For 9 crystals that contain barium, the table lists minimum direct gaps as calculated at the WC level in GPAW. Before these calculations, I relaxed all structures with LDA. The mean atomic mass column comes from the formula alone, not from the calculations.

```
crystal     structure  mean atomic mass (u)  minimum direct gap (eV)
BaCaTi2O6      P4/mmm                 36.91                    2.153
BaCaHfTiO6        I-4                 49.98                    2.833
Ba2ZrTiO6       Fm-3m                 50.97                    2.395
Ba2ZrTiO6        Pmm2                 50.97                    2.664
Ba2ZrTiO6        P4mm                 50.97                    2.042
Ba2TiSnO6        Pmm2                 53.72                    2.686
Ba2HfTiO6        Pmm2                 59.70                    2.552
Ba3ZrHf2O9     P4/mmm                 66.95                    3.488
BaS         rock salt                 84.70                    2.042
```

The 3 crystals that contain hafnium have a mean minimum direct gap of 2.958 eV, against 2.330 eV for the others. Sorting by minimum direct gap does not bring the mean atomic mass into any clear order.